HSE03 calculations in VASP give the band gaps of the 12 crystals that contain germanium listed here. The structures were relaxed beforehand with PBEsol. The mean atomic mass follows directly from each formula.

| crystal | structure | mean atomic mass (u) | band gap (eV) |
|---|---|---|---|
| RuGe | CsCl type | 86.8 | 0.0 |
| Si2GeSb4 | P2_1/m | 88.0 | 0.0 |
| Si3Ge4Sn | P-43m | 61.7 | 0.6 |
| ZnGeAs2 | I-42d | 72.0 | 0.9 |
| Si3Ge2 | R-3m | 45.9 | 0.9 |
| GeSnO4 | P2_1/c | 42.6 | 2.6 |
| MgGeN2 | Pna2_1 | 31.2 | 3.9 |
| TiGeO4 | Pnc2 | 30.7 | 3.9 |
| Hf2SiGeO8 | Cmm2 | 48.8 | 4.3 |
| YTaGe2O8 | I-4m2 | 45.3 | 5.1 |
| SiGeO4 | P2_1 | 27.5 | 5.6 |
| SiGeO4 | I-4 | 27.5 | 6.4 |

For Si3Ge2, mean atomic mass 45.9 u and band gap 0.9 eV, for YTaGe2O8, 45.3 u and 5.1 eV: close in mean atomic mass, clearly apart in band gap. In most cases, the crystals with the higher mean atomic mass have the smaller band gap. Exceptions exist. For Hf2SiGeO8, the mean atomic mass is 48.8 u and the band gap 4.3 eV, for GeSnO4 they are 42.6 u and 2.6 eV, so the mean atomic mass of Hf2SiGeO8 is higher while its band gap is larger.